### Calculated formation energy, Poisson's ratio, minimum optical phonon frequency and transverse speed of sound of crystals that contain magnesium

For 7 crystals that contain magnesium we ran PET-OMAD-S calculations in UPET 0.3.1. The table shows the resulting formation energy, Poisson's ratio, minimum optical phonon frequency and transverse speed of sound.

| crystal | formation energy (eV/atom) | Poisson's ratio | min. optical phonon at Γ (cm⁻¹) | transverse speed of sound (km/s) |
|---|---|---|---|---|
| Mg7Te6Se (R-3m) | −0.88 | 0.243 | 34.44 | 2.528 |
| Mg4IBr7 (Cm) | −1.52 | 0.239 | 43.57 | 2.091 |
| Mg4HfN4 (P-43m) | −0.84 | 0.273 | 196.06 | 3.887 |
| MgPb4TeSe4 (R3m) | −0.60 | 0.293 | 31.33 | 1.707 |
| CaMgMo2N6 (Cm) | −0.63 | 0.286 | 111.01 | 3.329 |
| MgZn2S3 (P3m1) | −1.01 | 0.331 | 58.97 | 2.748 |
| MgZn4S5 (R3m) | −0.94 | 0.322 | 41.90 | 2.762 |

The highest formation energy in the table belongs to MgPb4TeSe4 (−0.60 eV/atom). The lowest formation energy belongs to Mg4IBr7 (−1.52 eV/atom). Knowing the formation energy of one of these crystals tells you little about its transverse speed of sound.